Formation energy and mean nearest-neighbour distance across crystals that contain aluminium

These are calculated values, not measured ones: formation energy and mean nearest-neighbour distance for 10 crystals that contain aluminium, computed with LDA using GPAW. The mean atomic mass column needs no calculation, since it is fixed by the formula.

| crystal | mean atomic mass (u) | formation energy (eV/atom) | mean nearest-neighbour distance (Å) |
|---|---|---|---|
| AlGaAg2Te4 (I-4) | 102.86 | −0.2620 | 2.6332 |
| AlGa2InSb2As2 (Cm) | 84.33 | −0.2095 | 2.5081 |
| Al3GaSb4 (P-43m) | 79.71 | −0.1497 | 2.6310 |
| AlGa2InAs4 (P3m1) | 72.62 | −0.2971 | 2.4612 |
| Al2InSbP2 (P3m1) | 58.75 | −0.2752 | 2.4514 |
| Al3Ni2Ag (P4/mmm) | 51.03 | −0.5051 | 2.4996 |
| Al4CuRh (I422) | 45.73 | −0.4528 | 2.5207 |
| AlInO3 (P6_3/mmc) | 37.96 | −2.6165 | 1.9245 |
| Al2PN (P-6m2) | 24.74 | −0.0505 | 2.0979 |
| Al3GaO6 (Cm) | 24.67 | −3.0423 | 1.7945 |

The extremes of the mean nearest-neighbour distance are AlGaAg2Te4 at 2.6332 Å and Al3GaO6 at 1.7945 Å. There is a tendency for the mean atomic mass to be higher where the mean nearest-neighbour distance is larger. Al4CuRh and AlGa2InAs4 go against this: the mean nearest-neighbour distance of Al4CuRh is larger (2.5207 Å against 2.4612 Å), yet its mean atomic mass is lower (45.73 u against 72.62 u). AlGa2InSb2As2 and Al4CuRh have nearly the same mean nearest-neighbour distance (2.5081 Å and 2.5207 Å), but clearly different mean atomic masses: 84.33 u and 45.73 u.